Calculated density, band gap and lattice parameter a for crystals of space group P-43m

Calculations with PBE+D3 in VASP 6.6.1 give the density, band gap and lattice parameter a shown here. The set holds 9 crystals of space group P-43m. One column is different. The mean atomic mass comes from the formula, not from the calculations.

```
crystal   density (g/cm³)  band gap (eV)   a (Å)  mean atomic mass (u)
GaAl3As4             4.03           1.08  5.7016                 56.29
ZnCd3Se4             5.51           0.70  6.0055                 89.81
Al3InAs4             4.21           1.29  5.8008                 61.93
InB3As4              5.38           0.00  5.1656                 55.87
Au4NF               11.90           0.00  4.8565                136.81
Ga3InAs4             5.26           0.00  5.8192                 77.96
GaIn3As4             5.40           0.00  6.0331                 89.23
ZnCd3S4              4.65           1.30  5.7438                 66.36
ZnCd3Te4             5.72           0.79  6.4252                114.13
```

The highest density belongs to Au4NF (11.90 g/cm³). The lowest density belongs to GaAl3As4 (4.03 g/cm³). As a rule, a higher density goes with a higher mean atomic mass. Some crystals may not follow it.

Not every crystal fits. InB3As4 has a higher density than Al3InAs4 (5.38 g/cm³ against 4.21 g/cm³), but a lower mean atomic mass (55.87 u against 61.93 u). The volume per atom of Al3InAs4 is 24.399 Å³. For InB3As4 it is 17.229 Å³. This difference is the reason Al3InAs4 is less dense, even with its heavier atoms. Density is mean atomic mass divided by volume per atom. Split the table in two. The 5 crystals that contain arsenic average 4.86 g/cm³ in density, the others 6.95 g/cm³.